Computed formation energy and band gap for crystals that contain oxygen

The table below lists the formation energy and band gap of 10 crystals that contain oxygen, all calculated with PBE in CP2K.

```
crystal               formation energy (eV/atom)  band gap (eV)
Hf4SiGeSn2O16 (Pmmm)                     −2.6298          1.887
K2TaAsO6 (Fm-3m)                         −1.9198          1.483
BaRuSnPbO6 (I-4)                         −1.4469          0.000
TiSiO4 (P6_3mc)                          −2.8210          3.905
Sc2ZrSiO7 (Cm)                           −3.2405          4.350
HfNbO4 (P-4m2)                           −2.9258          0.000
Ga2SiO5 (Pnnm)                           −2.1302          3.147
ZnAl2PbO6 (P-6m2)                        −1.4009          0.000
HfO2 (P3_221)                            −3.3421          4.634
La3YZr4O14 (R-3m)                        −3.4767          3.739
```

As a rule, though not always, a crystal with a higher formation energy has a smaller band gap. The trend does not hold for Ga2SiO5 and HfNbO4. With −2.1302 eV/atom, Ga2SiO5 has the higher formation energy (against −2.9258 eV/atom for HfNbO4), but its band gap is larger: 3.147 eV against 0.000 eV. A further exception is found for Sc2ZrSiO7 and La3YZr4O14. The formation energy of Sc2ZrSiO7 is higher (−3.2405 eV/atom against −3.4767 eV/atom), yet its band gap is larger (4.350 eV against 3.739 eV). Not all of these crystals are necessarily possible to make, and calculations like these do not settle the matter. Some of them exist only on paper.